**Antimony vacancies: calculated defect formation energy and outward shift of the neighbours**

Using LDA in CP2K, we computed the defect formation energy and outward shift of the neighbours of 14 antimony vacancies. The table summarizes what came out.

| crystal | crystal structure | defect | defect formation energy (eV) | mean outward shift of neighbours (Å) |
|---|---|---|---|---|
| CdSbS2Br | C2/m | Sb vacancy, cell of 29 atoms | 3.515 | 0.040 |
| Al3SbAs2 | Imm2 | Sb vacancy, cell of 29 atoms | 3.281 | -0.279 |
| TiCdSb2S6 | R3 | Sb vacancy (site 1 of 2), cell of 29 atoms | 2.558 | -0.085 |
| BiSbSe3 | – | Sb vacancy, sheet, cell of 34 atoms | 2.501 | 0.016 |
| GaIn2Sb3 | P3m1 | Sb vacancy (next to 4 In), cell of 23 atoms | 2.213 | -0.347 |
| Sb2Te2Se | R-3m | Sb vacancy, cell of 34 atoms | 1.947 | 0.018 |
| TiSb2 | I4/mcm | Sb vacancy, cell of 23 atoms | 1.834 | 0.063 |
| ZnGeSb2 | I-42d | Sb vacancy, cell of 31 atoms | 1.812 | -0.038 |
| BiSbTe2Se | Cm | Sb vacancy (next to 4 Se and 2 Te), cell of 29 atoms | 1.751 | 0.185 |
| SnBiSbTe4 | R3m | Sb vacancy, cell of 27 atoms | 1.334 | -0.005 |
| ScGe2SbTe5 | P3m1 | Sb vacancy, cell of 35 atoms | 1.257 | -0.097 |
| GeBiSbTe4 | R3m | Sb vacancy, cell of 27 atoms | 1.019 | -0.029 |
| GaGe2SbTe5 | P3m1 | Sb vacancy, cell of 35 atoms | 0.959 | -0.046 |
| GeSb2Te4 | R3m | Sb vacancy (site 2 of 2), cell of 27 atoms | 0.858 | -0.041 |

Of the crystals listed, the Sb vacancy in CdSbS2Br has the highest defect formation energy (3.515 eV) and the Sb vacancy in GeSb2Te4 has the lowest defect formation energy (0.858 eV). Comparing the outward shift of the neighbours column with the defect formation energy column, we find no clear pattern between the two. Group the rows into the 7 crystals that contain tellurium and the rest. The first group has a mean defect formation energy of 1.304 eV, the second a mean of 2.531 eV.

The pure elements serve as the source and sink for exchanged atoms, and all defects are neutral.